Calculated formation energy, mean nearest-neighbour distance and maximum atomic spin moment of crystals that contain iron

We calculated the formation energy, mean nearest-neighbour distance and maximum atomic spin moment for 10 crystals that contain iron with SCAN+rVV10 in VASP 6.6.1, and the results are listed below. Unlike the other columns, the mean atomic mass is not calculated from the crystal structure but from the formula alone.

```
crystal    structure  formation energy (eV/atom)  mean nearest-neighbour distance (Å)  mean atomic mass (u)  max. spin moment of an atom (μB)
TaFePb2O6       Pmm2                       -2.05                                2.011                 74.72                              4.13
BiFeO3           R3c                       -1.50                                2.011                 62.56                              3.96
Ti2FeNiO6         R3                       -2.65                                1.916                 30.63                              3.68
FeO        rock salt                       -1.32                                2.124                 35.92                              3.68
Hf2FeNiO6         R3                       -2.82                                2.023                 56.75                              3.66
FeS        rock salt                       -0.33                                2.483                 43.95                              3.61
FeSe       rock salt                       -0.02                                2.601                 67.41                              3.53
FeNiPd2         P2/m                       -0.08                                2.597                 81.84                              3.27
FeNiPt2         P2/m                       -0.28                                2.601                126.17                              3.24
FeCo2Ni         P2/m                       -0.08                                2.454                 58.10                              2.90
```

- Look at the series FeO 2.124 Å, FeS 2.483 Å, FeSe 2.601 Å. Only one element is swapped, each time for the next one down its group, and the mean nearest-neighbour distance goes up every time.
- Crystals with a larger mean nearest-neighbour distance mostly have a higher formation energy as well.
- Here is one case that does not fit: the mean nearest-neighbour distance is 2.023 Å for Hf2FeNiO6 and 2.011 Å for TaFePb2O6, while the formation energy is -2.82 eV/atom for Hf2FeNiO6 and -2.05 eV/atom for TaFePb2O6, so Hf2FeNiO6 has the lower formation energy of the two.